Listed here are 15 crystals that contain platinum together with their elastic constant C13, elastic constant C12 and mean nearest-neighbour distance, as calculated in the unnamed plane-wave code at the PBEsol level.

\begin{tabular}{lrrrr}
\hline
crystal & structure & C13 (GPa) & C12 (GPa) & mean nearest-neighbour distance (Å) \\
\hline
CoPtCl6 & R-3 & 33 & 15.3 & 2.35 \\
TaPtMo2 & P4\_2/mmc & 150 & 161.5 & 2.57 \\
MgPd2Pt5 & I4/mmm & 182 & 197.6 & 2.74 \\
LiPt8 & I4/mmm & 206 & 152.7 & 2.69 \\
Y2ZnPt & P4/mmm & 62 & 71.6 & 3.00 \\
ThPt3 & P6\_3/mmc & 154 & 148.4 & 2.84 \\
Be2PtRu & P4/mmm & 146 & 180.2 & 2.40 \\
Pt5Rh & P4/mmm & 243 & 208.2 & 2.73 \\
YGaPt2 & P6\_3/mmc & 98 & 144.5 & 2.69 \\
NbCu2Pt & P4/mmm & 169 & 226.7 & 2.66 \\
SrGa3Pt & I4mm & 67 & 36.6 & 2.65 \\
PtRhRu2 & I4/mmm & 224 & 218.6 & 2.67 \\
Al3PtRhRu & P4mm & 135 & 191.1 & 2.56 \\
ZrPt8 & I4/mmm & 222 & 170.4 & 2.78 \\
Al5PtW2 & P4/mmm & 113 & 168.3 & 2.71 \\
\hline
\end{tabular}

Of the crystals listed, NbCu2Pt has the highest elastic constant C12 (226.7 GPa) and CoPtCl6 the lowest (15.3 GPa). Where the elastic constant C12 is higher, the elastic constant C13 is usually higher too, although the relation is not strict. Compare Al3PtRhRu and LiPt8: the elastic constant C12 is higher for Al3PtRhRu (191.1 GPa as opposed to 152.7 GPa), yet the elastic constant C13 of Al3PtRhRu is lower, at 135 GPa against 206 GPa. Although the elastic constant C12 is nearly equal for ZrPt8 and Al5PtW2 (170.4 GPa against 168.3 GPa), their elastic constant C13 differs markedly: 222 GPa against 113 GPa.